Point defects in crystals that contain silicon: outward shift of the neighbours and density of states near the Fermi level

Listed are 16 point defects in crystals that contain silicon with their outward shift of the neighbours and density of states near the Fermi level, as calculated with PBEsol in the unnamed plane-wave code.

| crystal | crystal structure | defect | mean outward shift of neighbours (Å) | DOS within 0.4 eV of the Fermi level (states/eV per atom) |
|---|---|---|---|---|
| Si2GeC | P3m1 | Ge-on-Si antisite (4-fold site), cell of 36 atoms | 0.047 | 0.233 |
| Pd5PtSi3 | Amm2 | Pd vacancy (site 1 of 3), cell of 35 atoms | −0.065 | 0.223 |
| NbSi2 | P6_422 | Nb-on-Si antisite, cell of 27 atoms | 0.017 | 0.361 |
| Hf2V2SiGe | P4mm | Ge-on-Si antisite, cell of 24 atoms | 0.019 | 0.460 |
| SiGe2Sn | R3m | Ge-on-Sn antisite (site 2 of 2), cell of 32 atoms | −0.118 | 0.087 |
| Ni8Si3Ge | Pm | Ni vacancy (site 2 of 8), cell of 23 atoms | −0.021 | 0.427 |
| TaSi3C4 | Cm | C vacancy (site 3 of 4), cell of 23 atoms | 0.189 | 0.276 |
| ZrTi3Si8 | Amm2 | Si vacancy (next to 6 Si, 4 Ti and 2 Zr), cell of 35 atoms | −0.032 | 0.307 |
| Si7C | Cm | C-on-Si antisite (site 7 of 7), −0.75% biaxial strain in the (001) plane, cell of 32 atoms | −0.319 | 0.098 |
| ZrTiSi4 | Amm2 | Ti vacancy, cell of 29 atoms | −0.091 | 0.255 |
| BaSi2 | CdI2 type | Ba-on-Si antisite, cell of 54 atoms | 0.142 | 0.393 |
| LaSi2 | I4_1/amd | Si vacancy, cell of 29 atoms | −0.142 | 0.464 |
| Ti2NbSi2 | P4/mbm | Nb vacancy, cell of 29 atoms | −0.045 | 0.603 |
| TiTaSi4 | F222 | Ti vacancy, cell of 35 atoms | −0.027 | 0.302 |
| HfPtSi2 | Pmn2_1 | Pt-on-Si antisite (next to 4 Hf, 3 Pt and 3 Si), cell of 32 atoms | 0.036 | 0.363 |
| RuSi | CsCl type | Si vacancy, cell of 31 atoms | 0.052 | 0.277 |

The largest outward shift of the neighbours is found for the C vacancy in TaSi3C4 and the smallest outward shift of the neighbours for the C-on-Si antisite in Si7C, at 0.189 Å and −0.319 Å. No clear link between the outward shift of the neighbours and the density of states near the Fermi level appears here.